The mean nearest-neighbour distance and band gap shown for these 7 crystals of space group Cmm2 come from LAK calculations run in VASP.

| crystal | mean nearest-neighbour distance (Å) | band gap (eV) |
|---|---|---|
| NbMo | 2.763 | 0.00 |
| Si5GePb2 | 2.497 | 0.00 |
| Si5GeSn2 | 2.470 | 0.67 |
| HfGe2SnO8 | 1.941 | 2.64 |
| Si2GeSnO8 | 1.817 | 3.50 |
| V2WO8 | 1.750 | 1.37 |
| V2MoO8 | 1.738 | 1.20 |

NbMo has the largest mean nearest-neighbour distance in the table (2.763 Å). The smallest belongs to V2MoO8 (1.738 Å). A larger mean nearest-neighbour distance mostly goes with a smaller band gap. Compared with V2MoO8, HfGe2SnO8 has the larger mean nearest-neighbour distance (1.941 Å against 1.738 Å) and still the larger band gap (2.64 eV against 1.20 eV).